Each row of the table is one of 9 sheets that contain selenium. The columns give the density of states at the Fermi level, mean nearest-neighbour distance and layer spacing from PBE+D3(BJ) calculations. The unnamed code was used for all of them.

```
crystal        form  DOS at the Fermi level (states/eV per atom)  mean nearest-neighbour distance (Å)  layer spacing (Å)
TaSe2      5 layers                                        0.914                                 2.60             6.3545
NbSeS      2 layers                                        0.983                                 2.51             6.1700
PtSe2      3 layers                                        0.158                                 2.52             4.9077
TiSnSe4    4 layers                                        0.283                                 2.59             5.9236
HfTeSe     5 layers                                        0.240                                 2.74             6.3867
TiSnSe2S2  4 layers                                        0.212                                 2.50             5.9135
ZrTiSe4    3 layers                                        0.162                                 2.59             5.9742
GaSbTeSe2  2 layers                                        0.158                                 2.76             9.4651
TaSnSe4    4 layers                                        0.459                                 2.61             5.9318
```

There is no clear tendency linking the layer spacing to the density of states at the Fermi level here. TaSe2 and HfTeSe have nearly the same layer spacing: 6.3545 Å and 6.3867 Å. Their density of states at the Fermi level differs clearly: 0.914 states/eV per atom against 0.240 states/eV per atom.